**Films with (010) faces and their work function and density of states near the Fermi level**

The following table contains calculated work function and density of states near the Fermi level for 17 films with (010) faces. All calculations used PBE and were run in SIESTA 5.4.2. The structures employed here were taken from earlier relaxations performed with PBEsol.

\begin{tabular}{lrrrr}
\hline
crystal & crystal structure & film & work function (eV) & DOS within 0.2 eV of the Fermi level (states/eV per atom) \\
\hline
VPt2(010) & Immm & 3.8 Å & 5.218 & 1.789 \\
TiW(010) & Cmmm & 11.3 Å & 4.122 & 1.372 \\
TiNiSi(010) & Pnma & 5.4 Å & 4.211 & 1.274 \\
TiCoSi(010) & Pnma & 7.3 Å & 4.256 & 0.940 \\
MnFeCo2(010) & Imm2 & 4.0 Å & 4.323 & 0.907 \\
VCo2NiSi2(010) & P2\_1/m & 3.5 Å & 4.364 & 0.884 \\
TiSi(010) & – & 12 Å, Ti at the surface & 3.344 & 0.682 \\
Ba3Al2Si2(010) & Immm & 7.5 Å & 1.916 & 0.626 \\
ZrPtGe2(010) & Pmn2\_1 & 6.2 Å & 3.614 & 0.572 \\
TiPdSi2(010) & Pmn2\_1 & 17.2 Å & 4.555 & 0.511 \\
ZrTi3N4(010) & C2/m & 4.6 Å & 2.795 & 0.508 \\
NiPtGe2(010) & P2\_1/m & 7.2 Å & 4.536 & 0.499 \\
Ni2SiGe(010) & Pmc2\_1 & 11.2 Å & 4.101 & 0.498 \\
Zr4CN3(010) & C2/m & 6.5 Å & 2.706 & 0.459 \\
CoNiSi2(010) & Pmc2\_1 & 17.2 Å & 3.890 & 0.417 \\
Sc2Pt3Si2(010) & Pbam & 13.0 Å & 3.370 & 0.380 \\
Ni2Pd3PtSi3(010) & Amm2 & 10.6 Å & 4.568 & 0.310 \\
\hline
\end{tabular}

The values of work function span the interval between 1.916 eV, for Ba3Al2Si2(010), and 5.218 eV, for VPt2(010). For the crystals considered here, knowing the density of states near the Fermi level gives little indication of the work function. TiPdSi2(010) (0.511 states/eV per atom) and ZrTi3N4(010) (0.508 states/eV per atom) differ little in density of states near the Fermi level. Their work functions, 4.555 eV and 2.795 eV, are however clearly distinct. The 3 crystals that contain zirconium have a mean work function of 3.038 eV, compared with 4.055 eV for the remainder.